Here I report calculated band gap and effective electron mass for 6 crystals that contain platinum. All values come from LDA (VWN) calculations carried out in FLEUR. The geometries come from an earlier relaxation with PBE+D3(BJ), not from the method used for the properties.

| crystal | band gap (eV) | electron mass (mₑ) |
|---|---|---|
| HfPtSe2S2 (Pm) | 0.329 | 0.495 |
| PtSn2S6 (P-3m1) | 0.470 | 0.396 |
| ZrPtS4 (P2/m) | 0.479 | 0.400 |
| PtSnS4 (C2/m) | 0.498 | 0.387 |
| PtSnS4 (P3m1) | 0.549 | 0.531 |
| HfPtS4 (P2/m) | 0.552 | 0.429 |

Sorting the crystals by band gap reveals no clear pattern in the effective electron mass. Of all entries, HfPtS4 has the largest band gap (0.552 eV) and HfPtSe2S2 the smallest (0.329 eV).